### Work function and density of states near the Fermi level of films that contain silicon

This table holds work function and density of states near the Fermi level for 13 films that contain silicon. The calculations used AM05 as implemented in Quantum ESPRESSO. All crystal structures had been relaxed with PBEsol before these calculations.

```
crystal	crystal structure	film	work function (eV)	DOS within 0.2 eV of the Fermi level (states/eV per atom)
NiSiGe(110)	–	8 Å, Si at the surface	4.644	0.28
PtSi(010)	Pnma	10.8 Å	4.884	0.32
PdPtSi2(100)	Pmn2_1	8.8 Å	4.824	0.38
MgInPtSi(10-10)	–	7 Å, In at the surface	4.211	0.43
Mg2PtSi(10-10)	–	7 Å, Mg at the surface	3.577	0.46
CoSi2(111)	fluorite	6.2 Å	5.084	0.56
MoSi2(100)	I4/mmm	8.0 Å	4.751	0.57
HfTiSi2(100)	Pmn2_1	7.4 Å	3.725	0.59
IrRuSiGe(110)	P4mm	6.2 Å	4.858	0.61
BeCo2Si(110)	Heusler	7.5 Å	5.078	0.62
FeNi2SiGe2(110)	–	8 Å, Fe at the surface	4.508	0.62
CsSi(001)	Cmcm	5.8 Å	2.452	1.04
WSi2(001)	I4/mmm	3.9 Å	4.442	1.08
```

Sorted by density of states near the Fermi level, the crystals show no clear pattern in work function. Crystals that contain platinum (4 of them) average 0.40 states/eV per atom in density of states near the Fermi level, the rest 0.66 states/eV per atom.